This table gives calculated values of the density of states near the Fermi level and work function for 18 films with (11-20) faces. The calculations were carried out with PBE in CP2K 2026.2. The atomic positions and cell shapes were optimized in advance with another method, LDA.

| crystal | crystal structure | film | DOS within 0.2 eV of the Fermi level (states/eV per atom) | work function (eV) |
|---|---|---|---|---|
| NiSnSb2(11-20) | R3m | 8.3 Å | 0.507 | 4.46 |
| HfTiC2(11-20) | R-3m | 9.4 Å | 0.343 | 3.58 |
| CrCuSe2(11-20) | R3m | 3.6 Å | 0.411 | 4.63 |
| TiTaNbC3(11-20) | P3m1 | 7.7 Å | 0.367 | 3.84 |
| CdSnTe2(11-20) | R-3m | 6.5 Å | 0.330 | 4.48 |
| VBC(11-20) | P-6m2 | 6.9 Å | 0.612 | 4.98 |
| La2NiSi3(11-20) | P-6m2 | 4.0 Å | 0.773 | 3.78 |
| CoNiSi4(11-20) | R-3m | 5.6 Å | 0.571 | 5.00 |
| GeSn(11-20) | NiAs type | 9.7 Å | 0.518 | 4.45 |
| VMoN2(11-20) | P6_3/mmc | 5.6 Å | 0.857 | 3.88 |
| TaNbN2(11-20) | P-6m2 | 8.8 Å | 0.472 | 4.33 |
| V2CO(11-20) | R-3m | 8.7 Å | 0.632 | 3.91 |
| ZnCu3(11-20) | R-3m | 3.8 Å | 0.318 | 4.08 |
| RuWN2(11-20) | P3m1 | 8.5 Å | 0.519 | 4.56 |
| HfTaN2(11-20) | P-6m2 | 6.0 Å | 0.412 | 4.00 |
| TaNbC2(11-20) | R-3m | 6.3 Å | 0.403 | 4.19 |
| BaSi2(11-20) | – | 10 Å, Ba at the surface | 0.304 | 3.13 |
| Al6NiRu(11-20) | P-6m2 | 6.3 Å | 0.317 | 4.67 |

In this table, the density of states near the Fermi level and the work function show no clear relation to each other.